## Effective hole mass and band gap of crystals that contain bromine

The following values of effective hole mass and band gap were obtained by calculation for 6 crystals that contain bromine. All calculations used PBEsol as implemented in PySCF. As a rule, PBEsol gives band gaps below the measured ones.

```
crystal	hole mass (mₑ)	band gap (eV)
K2PtI2Br2 (Cmmm)	1.647	0.9
CaBr2 (rutile)	1.563	4.3
Tl2BrCl (Fd-3m)	0.362	1.9
Cs2Au2Br3Cl3 (Fmm2)	0.118	0.4
CsSnBrCl2 (P4/mmm)	0.047	0.3
CsSnBr3 (cubic perovskite)	0.041	0.4
```

The data show that a larger band gap is usually found alongside a larger effective hole mass. K2PtI2Br2 and CaBr2 do not follow the tendency. The effective hole mass is 1.647 mₑ for K2PtI2Br2 and 1.563 mₑ for CaBr2, so larger for K2PtI2Br2, while the band gap of K2PtI2Br2 (0.9 eV) is smaller than that of CaBr2 (4.3 eV).